### Point defects in crystals that contain nitrogen: maximum atomic spin moment and gap between filled and empty levels

Each row is one of 8 point defects in crystals that contain nitrogen. The columns give the maximum atomic spin moment and gap between filled and empty levels. These are calculated values (AM05, SIESTA). The crystal structures were relaxed beforehand with another method, r2SCAN.

```
crystal     crystal structure                                      defect  max. spin moment of an atom (μB)  gap between filled and empty levels (eV)
Si2N2O                 Cmc2_1                  Rh-doped, cell of 30 atoms                             0.503                                     0.458
Sr6GaN5              P6_3/mcm                   C-doped, cell of 24 atoms                             0.521                                     0.177
Al2GaInN4               P-42m                Ga vacancy, cell of 31 atoms                             0.521                                     0.000
Si3Ge3N8                  P-6                   C-doped, cell of 28 atoms                             0.527                                     0.192
ScInN2                 Pmn2_1                   C-doped, cell of 32 atoms                             0.551                                     0.196
Al2Ga3InN6                 Pm  Ga vacancy (site 1 of 3), cell of 23 atoms                             0.604                                     0.000
Si5GeN8                   I-4  Si vacancy (site 2 of 2), cell of 27 atoms                             0.624                                     0.000
Li2PNO2                Cmc2_1                                       25% C                             0.656                                     0.941
```

Maximum atomic spin moment and gap between filled and empty levels seem unrelated in this set of crystals. Neither follows the other in a clear way.